Elastic constant C12, shear modulus and minimum direct gap for a set of crystals that contain oxygen

I calculated the elastic constant C12, shear modulus and minimum direct gap of 10 crystals that contain oxygen with RPBE, using SIESTA 5.4.2, and collected the results in the table below.

```
crystal                    C12 (GPa)  shear modulus (GPa)  minimum direct gap (eV)
ScGaCu2O4 (P-3m1)               62.4                44.44                    1.250
In2O3 (R-3c)                   116.0                55.04                    0.845
ZrGeO3 (cubic perovskite)       86.8                70.44                    1.834
ZrSnO3 (cubic perovskite)       86.8                71.77                    1.825
ZrO2 (P4_2/mnm)                159.9                91.09                    3.452
Ba2TaAlO6 (Fm-3m)              109.0                93.68                    3.540
ScAlO3 (R3c)                   150.1                98.34                    4.726
SrTiO3 (cubic perovskite)       85.0               103.07                    2.182
Na2TaNbO6 (P4/mmm)              68.9               106.10                    1.892
Al2O3 (R-3c)                   136.7               146.56                    5.711
```

In this table Al2O3 reaches the highest shear modulus, 146.56 GPa, while ScGaCu2O4 has the lowest shear modulus, 44.44 GPa. Crystals with a higher shear modulus mostly have a larger minimum direct gap as well.

Compare Na2TaNbO6 with Ba2TaAlO6. With 106.10 GPa against 93.68 GPa, Na2TaNbO6 has a higher shear modulus, yet its minimum direct gap of 1.892 eV is smaller than the 3.540 eV of Ba2TaAlO6. The mean shear modulus comes to 112.86 GPa over the 3 crystals that contain aluminium, and to 77.42 GPa over all others.